### A table of density and minimum direct gap for crystals that contain silver

Here we have 17 crystals that contain silver, and for each one the table lists the density and minimum direct gap, all calculated with PBEsol in VASP 6.6.1.

| crystal | structure | density (g/cm³) | minimum direct gap (eV) |
|---|---|---|---|
| K2AgSbCl6 | Fm-3m | 3.01 | 2.26 |
| AgNO3 | R-3c | 4.44 | 1.61 |
| Cs2YAgBr6 | Fm-3m | 4.58 | 3.62 |
| Na3Ag2F5 | R-3m | 4.81 | 1.68 |
| NaAg3I4 | P-43m | 4.96 | 1.69 |
| Cs2AgSbI6 | Fm-3m | 5.05 | 1.34 |
| AgP2 | P2_1/c | 5.15 | 0.64 |
| LiAgF2 | Cm | 5.53 | 1.11 |
| AgSbSe2 | P3m1 | 5.56 | 0.46 |
| AgI | wurtzite | 5.82 | 1.23 |
| AgI | zinc blende | 5.82 | 1.20 |
| LiAgF2 | P6_3/mmc | 5.90 | 2.00 |
| Cu7AgO4 | R-3m | 6.48 | 0.40 |
| ScAgSn2O6 | I-42m | 6.68 | 1.55 |
| AgNbO3 | P4/mbm | 6.92 | 0.81 |
| LaZnAgAs2 | P3m1 | 6.97 | 0.26 |
| Nb2AgBiO6 | Pmm2 | 7.98 | 0.35 |

Nothing in the table has a density above that of Nb2AgBiO6, 7.98 g/cm³, or below that of K2AgSbCl6, 3.01 g/cm³. There's a trend here: go to a higher density and the minimum direct gap tends to be smaller. One exception is ScAgSn2O6 against AgP2: ScAgSn2O6 has the higher density (6.68 g/cm³ against 5.15 g/cm³), yet its minimum direct gap is larger, 1.55 eV against 0.64 eV. Here's one grouping: 3 crystals that contain antimony, with a mean density of 4.54 g/cm³, and the others, with a mean of 5.86 g/cm³.